A comparison of minimum direct gap and electron affinity in films with (11-20) faces that contain phosphorus

This table reports calculated minimum direct gap and electron affinity for 13 films with (11-20) faces that contain phosphorus. All values come from HSE06 calculations performed in VASP 6.6.1. All structures were first relaxed using r2SCAN, and the present calculations were performed on these relaxed structures.

| crystal | crystal structure | film | minimum direct gap (eV) | electron affinity (eV) |
|---|---|---|---|---|
| Al5SbAs3P(11-20) | R3m | 6.1 Å | 0.77 | 4.8 |
| B3AsP2(11-20) | P3m1 | 8.1 Å | 1.61 | 4.7 |
| B5Sb2AsP2(11-20) | R3m | 6.9 Å | 1.28 | 4.5 |
| In3P2N(11-20) | P3m1 | 7.9 Å | 1.46 | 4.3 |
| AlTlAsP(11-20) | P3m1 | 8.2 Å | 1.61 | 3.9 |
| In4CdP4Se(11-20) | R3m | 8.4 Å | 1.92 | 3.8 |
| In2AsP(11-20) | R3m | 8.4 Å | 1.73 | 3.7 |
| Al2In3As3P2(11-20) | R3m | 8.3 Å | 2.12 | 3.7 |
| Al4GaAsP4(11-20) | R3m | 3.9 Å | 3.01 | 3.5 |
| GaInP2(11-20) | P3m1 | 4.0 Å | 2.74 | 3.5 |
| Al4SbAsP2(11-20) | R3m | 4.1 Å | 2.69 | 3.4 |
| AlGa3InP5(11-20) | R3m | 3.9 Å | 2.84 | 3.4 |
| Al2PN(11-20) | P3m1 | 7.0 Å | 2.41 | 3.4 |

The mean electron affinity is 3.5 eV for the 3 entries that contain gallium and 4.0 eV for all other entries. On the whole, a larger electron affinity is accompanied by a smaller minimum direct gap. An exception is Al4GaAsP4(11-20). Its electron affinity (3.5 eV) is larger than that of Al4SbAsP2(11-20) (3.4 eV), yet its minimum direct gap, 3.01 eV, is larger than the 2.69 eV of Al4SbAsP2(11-20).